What follows is a table of band gap, net spin moment per atom, mean nearest-neighbour distance and formation energy for 9 crystals of space group C2, computed with PBEsol in VASP.

| crystal | band gap (eV) | net moment per atom (μB) | mean nearest-neighbour distance (Å) | formation energy (eV/atom) |
|---|---|---|---|---|
| Ni2Pt2RhRu | 0.00 | 0.173 | 2.602 | 0.024 |
| CoCuF8 | 0.00 | 0.200 | 1.754 | -1.279 |
| Na4IrRuO6 | 0.16 | 0.250 | 2.103 | -1.329 |
| KCrSb2S7 | 0.45 | 0.273 | 2.447 | -0.345 |
| Tl2Fe2Ni2TeS3 | 0.00 | 0.410 | 2.424 | -0.328 |
| V2FeCuO7 | 0.00 | 0.440 | 1.767 | -1.857 |
| Li7Mn4CoO12 | 0.00 | 0.572 | 1.942 | -1.918 |
| Fe2Cu2Te3S | 0.00 | 0.604 | 2.307 | 0.010 |
| Co4Ag | 0.00 | 1.292 | 2.394 | 0.263 |

The formation energy is highest for Co4Ag (0.263 eV/atom) and lowest for Li7Mn4CoO12 (-1.918 eV/atom). The mean nearest-neighbour distance and the formation energy mostly move together in this table, with a larger mean nearest-neighbour distance usually meaning a higher formation energy. Compare KCrSb2S7 with Fe2Cu2Te3S: the mean nearest-neighbour distance is 2.447 Å for KCrSb2S7 and 2.307 Å for Fe2Cu2Te3S, so KCrSb2S7 has the larger mean nearest-neighbour distance. Even so, its formation energy of -0.345 eV/atom is lower than the 0.010 eV/atom of Fe2Cu2Te3S. The 3 crystals that contain oxygen have a mean formation energy of -1.701 eV/atom, the others one of -0.276 eV/atom.